The maximum atomic spin moment and band gap of 10 crystals that contain sodium were calculated with Quantum ESPRESSO 7.5 at the PBE level and are collected in the table. The mean atomic mass column is derived from the formula and is not a result of the runs.

| crystal | structure | max. spin moment of an atom (μB) | band gap (eV) | mean atomic mass (u) |
|---|---|---|---|---|
| Na2VNiO4 | C2/m | 1.472 | 0.000 | 27.45 |
| NaLiMn2Te4 | Pm | 4.002 | 0.000 | 81.28 |
| NaTiS2 | R-3m | 0.693 | 0.000 | 33.74 |
| Na2MnZnBi2 | P-4m2 | 3.979 | 0.000 | 97.38 |
| NaFeO2 | C2/m | 3.715 | 0.182 | 27.71 |
| Na2MnFeF6 | C2/m | 4.208 | 0.319 | 27.08 |
| NaLiMn2O4 | P2/m | 3.172 | 0.689 | 25.48 |
| NaMnF4 | P2_1/c | 3.187 | 1.238 | 25.65 |
| NaCrO2 | C2/m | 2.373 | 1.585 | 26.75 |
| NaMnO2 | C2/m | 3.091 | 1.655 | 27.48 |

The band gap generally runs against the mean atomic mass: where one is higher, the other is usually smaller. Not every pair fits. NaMnO2 has a mean atomic mass of 27.48 u and NaLiMn2O4 one of 25.48 u, yet the band gap of NaMnO2 (1.655 eV) is larger than that of NaLiMn2O4 (0.689 eV). The mean atomic mass hardly separates NaFeO2 (27.71 u) from NaMnO2 (27.48 u), yet their band gaps are 0.182 eV and 1.655 eV.